## Crystals of three elements: calculated volume per atom and band gap

Here we compare 10 crystals of three elements in terms of their volume per atom and band gap. The values were computed with WC, using GPAW 26.7.0. The mean atomic mass column needs no calculation, since it is fixed by the formula of each crystal.

<table>
<tr><th>crystal</th><th>structure</th><th>mean atomic mass (u)</th><th>volume per atom (Å³)</th><th>band gap (eV)</th></tr>
<tr><td>MgCd2F6</td><td>P-3m1</td><td>40.3</td><td>12.03</td><td>3.4</td></tr>
<tr><td>CaCO3</td><td>R-3c</td><td>20.0</td><td>12.19</td><td>5.1</td></tr>
<tr><td>Ti2CrSi6</td><td>C222</td><td>35.1</td><td>13.17</td><td>0.0</td></tr>
<tr><td>Al4CuRu</td><td>I422</td><td>45.4</td><td>15.18</td><td>0.0</td></tr>
<tr><td>FeTeSe</td><td>Pmn2_1</td><td>87.5</td><td>18.25</td><td>0.2</td></tr>
<tr><td>CeGa3Pt</td><td>I-4m2</td><td>108.9</td><td>18.57</td><td>0.0</td></tr>
<tr><td>Ga3As2N</td><td>I-4m2</td><td>62.2</td><td>18.66</td><td>0.0</td></tr>
<tr><td>SrClF</td><td>P4/nmm</td><td>47.4</td><td>19.25</td><td>5.8</td></tr>
<tr><td>In3As2P</td><td>P3m1</td><td>87.5</td><td>27.14</td><td>0.0</td></tr>
<tr><td>Sr2TeSe</td><td>P4/mmm</td><td>95.5</td><td>33.10</td><td>1.8</td></tr>
</table>

The volume per atom spans a range from 12.03 Å³ for MgCd2F6 to 33.10 Å³ for Sr2TeSe. Crystals with a higher mean atomic mass mostly show a larger volume per atom too, even if a few do not follow this pattern. One exception is FeTeSe: its mean atomic mass of 87.5 u is higher than that of SrClF (47.4 u), but its volume per atom, 18.25 Å³, is smaller than the 19.25 Å³ of SrClF.